**Table of distance to the site's neighbours, maximum gap near the Fermi level and change in volume per atom for point defects in crystals that contain arsenic**

Distance to the site's neighbours, maximum gap near the Fermi level and change in volume per atom of 11 point defects in crystals that contain arsenic, from r2SCAN calculations in the unnamed plane-wave code.

<table>
<tr><th>crystal</th><th>crystal structure</th><th>defect</th><th>mean distance to neighbours (Å)</th><th>max. gap near the Fermi level (eV)</th><th>change in volume (%)</th></tr>
<tr><td>Al3Ga2As5</td><td>R3m</td><td>Sn-doped, cell of 30 atoms</td><td>2.65</td><td>1.101</td><td>2.462</td></tr>
<tr><td>GaInAsP</td><td>I2_12_12_1</td><td>Se-doped, cell of 32 atoms</td><td>2.64</td><td>0.870</td><td>1.163</td></tr>
<tr><td>Al4Ga2As3P3</td><td>P3m1</td><td>Mg-doped, cell of 48 atoms</td><td>2.49</td><td>1.545</td><td>0.694</td></tr>
<tr><td>Ga3In4AsP6</td><td>Cm</td><td>Si-doped, cell of 28 atoms</td><td>2.49</td><td>1.178</td><td>0.528</td></tr>
<tr><td>Al4SbAs2P</td><td>P-42m</td><td>Se-doped, cell of 64 atoms</td><td>2.58</td><td>0.982</td><td>0.279</td></tr>
<tr><td>CdGeAs2</td><td>I-42d</td><td>Al-doped, cell of 40 atoms</td><td>2.45</td><td>0.220</td><td>-0.089</td></tr>
<tr><td>Ga3InAs4</td><td>P-43m</td><td>Zn-doped, cell of 32 atoms</td><td>2.46</td><td>0.610</td><td>-0.261</td></tr>
<tr><td>Ba2ZnAsN</td><td>P2_1/m</td><td>Cu-doped, cell of 40 atoms</td><td>1.88</td><td>0.698</td><td>-0.286</td></tr>
<tr><td>In5As2P3</td><td>Cm</td><td>25% Si</td><td>2.58</td><td>0.491</td><td>-0.305</td></tr>
<tr><td>Ge3As4</td><td>P31c</td><td>S-doped, cell of 28 atoms</td><td>2.44</td><td>0.237</td><td>-0.412</td></tr>
<tr><td>KNa2AsO4</td><td>I-42m</td><td>Si-doped, cell of 32 atoms</td><td>1.63</td><td>4.021</td><td>-0.489</td></tr>
</table>

Change in volume per atom and distance to the site's neighbours tend to rise together in this table. For Al-doped CdGeAs2 the change in volume per atom is larger than for In5As2P3 with 25% Si (-0.089 %, -0.305 %), but the distance to the site's neighbours is smaller (2.45 Å, 2.58 Å). Crystals that contain phosphorus (5 of them) average 2.56 Å in distance to the site's neighbours, against 2.25 Å for the others.